For 16 tellurium vacancies in crystals that contain selenium we have calculated the gap between filled and empty levels and outward shift of the neighbours with r2SCAN+D3(BJ), using VASP, and the results are collected in the following table.

```
crystal	crystal structure	defect	gap between filled and empty levels (eV)	mean outward shift of neighbours (Å)
Mo2TeSeS2	P3m1	Te vacancy, cell of 23 atoms	0.00	-0.06
Sb6Te8Se	Cm	Te vacancy (site 4 of 5), cell of 29 atoms	0.30	-0.07
Mo4Te2Se3S3	Pm	Te vacancy (site 1 of 2), cell of 23 atoms	0.29	-0.07
Mo2TeSe3	P3m1	Te vacancy, cell of 23 atoms	0.34	-0.08
Mo4Te3SeS4	P3m1	Te vacancy (site 2 of 3), cell of 35 atoms	0.04	-0.10
W2TeSeS2	P3m1	Te vacancy, cell of 23 atoms	0.34	-0.10
BiSb3Te3Se3	R3m	Te vacancy (site 3 of 3), cell of 29 atoms	0.23	-0.12
W2TeSe2S	P3m1	Te vacancy, cell of 23 atoms	0.66	-0.12
ScSb3Te4Se2	Pm	Te vacancy (site 2 of 4), cell of 29 atoms	0.57	-0.13
Sb4Te5Se	C2/m	Te vacancy (site 1 of 3), cell of 29 atoms	0.32	-0.16
Sb2Te2Se	Cm	Te vacancy (site 1 of 4), cell of 29 atoms	0.45	-0.19
Ga2TeSe	P-6m2	Te vacancy, cell of 31 atoms	0.34	-0.26
Ga4TeSe2S	P3m1	Te vacancy, cell of 31 atoms	0.49	-0.30
Ga8Te2Se3S3	P1	Te vacancy (site 2 of 2), cell of 31 atoms	0.46	-0.32
In2TeSe	R3m	Te vacancy, cell of 27 atoms	0.74	-0.41
Ga7InTe3Se5	P3m1	Te vacancy (site 3 of 3), cell of 47 atoms	0.63	-0.43
```

The largest gap between filled and empty levels in the table belongs to the Te vacancy in In2TeSe (0.74 eV), the smallest to the Te vacancy in Mo2TeSeS2 (0.00 eV). On the whole, the outward shift of the neighbours is smaller where the gap between filled and empty levels is larger. This is a tendency, not a strict law. One departure from the rule is found in the Te vacancy in W2TeSe2S, whose gap between filled and empty levels of 0.66 eV is larger than the 0.34 eV of the Te vacancy in Ga2TeSe, while its outward shift of the neighbours of -0.12 Å is larger than the -0.26 Å of the Te vacancy in Ga2TeSe. The same kind of exception appears when the Te vacancy in Mo2TeSe3 is set beside the Te vacancy in BiSb3Te3Se3. Here the Te vacancy in Mo2TeSe3 has the larger gap between filled and empty levels (0.34 eV, compared with 0.23 eV), and yet its outward shift of the neighbours is larger (-0.08 Å, compared with -0.12 Å). The 4 crystals that contain molybdenum have a mean gap between filled and empty levels of 0.17 eV, the others one of 0.46 eV.